Results for crystals of space group P3m1: maximum zone-centre phonon frequency without LO shift, elastic constant C33, Debye temperature and c-axis product of resistivity and mean free path

Calculations with PBEsol in the unnamed code were carried out for 13 crystals of space group P3m1. The table gives the resulting maximum zone-centre phonon frequency without LO shift, elastic constant C33, Debye temperature and c-axis product of resistivity and mean free path.

```
crystal,"max. phonon at Γ, no LO shift (cm⁻¹)",C33 (GPa),elastic Debye temperature (K),c-axis product of resistivity and mean free path (×10⁻¹⁶ Ω m²)
Ta2WCN2,720.7,874.6,615,118.7
TiCuAg2,244.6,206.9,254,33.8
AlWCN,760.3,441.7,420,26.3
Zr2MoC2N,609.7,468.2,690,24.4
ZrMo2CN2,659.8,428.0,562,20.7
TaMoAsC,557.7,503.3,491,17.9
HfMoN,571.8,443.0,457,14.4
HfNbWC3,647.7,538.6,608,12.7
Hf2NbCN2,643.8,475.5,575,11.9
InCu2Au,224.7,167.9,197,11.5
CuAgRu,234.7,292.4,333,10.1
Cu2RhIr,257.3,376.0,393,8.7
TiTaMo,216.3,263.0,314,5.9
```

Of the crystals in the table, Ta2WCN2 has the highest elastic constant C33 at 874.6 GPa, and InCu2Au the lowest at 167.9 GPa. A higher elastic constant C33 mostly goes together with a higher Debye temperature in this table.

One departure from the trend concerns TaMoAsC and Zr2MoC2N. With an elastic constant C33 of 503.3 GPa, TaMoAsC lies above Zr2MoC2N at 468.2 GPa, but its Debye temperature, 491 K, is lower than that of Zr2MoC2N, 690 K. Averaged over the 3 crystals that contain tungsten, the elastic constant C33 is 618.3 GPa. For the others, the average is 362.4 GPa.